### The elastic constant C44, band gap and Debye temperature of crystals that contain indium

For 13 crystals that contain indium, the elastic constant C44, band gap and Debye temperature come from calculations with r2SCAN in the unnamed plane-wave code. The table collects them. Whether every crystal in this list can be made is not shown by these calculations. Some are known only on paper.

<table>
<tr><th>crystal</th><th>structure</th><th>C44 (GPa)</th><th>band gap (eV)</th><th>elastic Debye temperature (K)</th></tr>
<tr><td>In2SbP</td><td>R-3m</td><td>35.14</td><td>0.00</td><td>232.3</td></tr>
<tr><td>GaInSe3</td><td>P6_3/mmc</td><td>31.43</td><td>0.00</td><td>222.9</td></tr>
<tr><td>AlIn3Sb3N</td><td>P3m1</td><td>19.55</td><td>0.00</td><td>178.8</td></tr>
<tr><td>LaIn</td><td>CsCl type</td><td>39.95</td><td>0.00</td><td>191.3</td></tr>
<tr><td>YIn3</td><td>Cu3Au type</td><td>29.13</td><td>0.00</td><td>226.7</td></tr>
<tr><td>AgInTe2</td><td>P-4m2</td><td>19.07</td><td>0.25</td><td>159.9</td></tr>
<tr><td>AlIn5N6</td><td>P31m</td><td>58.87</td><td>0.61</td><td>433.6</td></tr>
<tr><td>InCuO2</td><td>R-3m</td><td>18.90</td><td>0.68</td><td>349.9</td></tr>
<tr><td>Al2GaInSb4</td><td>P-4m2</td><td>37.67</td><td>0.79</td><td>260.9</td></tr>
<tr><td>AlInAsP</td><td>P3m1</td><td>30.78</td><td>1.34</td><td>340.5</td></tr>
<tr><td>Al2InAs2P</td><td>P3m1</td><td>35.57</td><td>1.82</td><td>363.8</td></tr>
<tr><td>Al2InN3</td><td>P-3m1</td><td>145.45</td><td>3.22</td><td>799.0</td></tr>
<tr><td>YAlGaInO6</td><td>R3</td><td>84.80</td><td>3.48</td><td>575.8</td></tr>
</table>

Crystals with a higher Debye temperature mostly have a larger band gap as well. Compare In2SbP with AgInTe2. The Debye temperature is 232.3 K for In2SbP and 159.9 K for AgInTe2. The band gap is 0.00 eV for In2SbP and 0.25 eV for AgInTe2, so it is smaller for the crystal with the higher Debye temperature. Of the crystals in the table, 7 contain aluminium. They average 1.61 eV in band gap. The remaining crystals average 0.15 eV.